This step of the workflow collects the maximum zone-centre phonon frequency without LO shift and formation energy of 8 crystals that contain selenium, each calculated with PBE using GPAW.

| crystal | max. phonon at Γ, no LO shift (cm⁻¹) | formation energy (eV/atom) |
|---|---|---|
| Y2Se2S (P-6m2) | 363.8 | -1.7388 |
| Ga2In2Te3Se (Fmm2) | 239.0 | -0.3442 |
| MgTiSe3 (R-3) | 289.2 | -1.0836 |
| MnFeSe2 (P-3m1) | 219.8 | -0.1899 |
| GaCuTeSe (P4/mmm) | 172.4 | -0.1588 |
| Ge2SeS (R-3m) | 192.1 | -0.2180 |
| MgCuSeS (P3m1) | 358.7 | -0.7053 |
| In4SeS5 (C2) | 309.3 | -0.5248 |

Looking at the formation energy column, GaCuTeSe comes out on top with -0.1588 eV/atom and Y2Se2S at the bottom with -1.7388 eV/atom. The formation energy mostly runs against the maximum zone-centre phonon frequency without LO shift, so that a higher maximum zone-centre phonon frequency without LO shift tends to come with a lower formation energy. One exception is MnFeSe2 compared with Ge2SeS: its maximum zone-centre phonon frequency without LO shift is higher, 219.8 cm⁻¹ against 192.1 cm⁻¹, but its formation energy of -0.1899 eV/atom is higher than the -0.2180 eV/atom of Ge2SeS. Although Y2Se2S and MgCuSeS are close in maximum zone-centre phonon frequency without LO shift (363.8 cm⁻¹ and 358.7 cm⁻¹), their formation energy is clearly not the same, at -1.7388 eV/atom for Y2Se2S and -0.7053 eV/atom for MgCuSeS.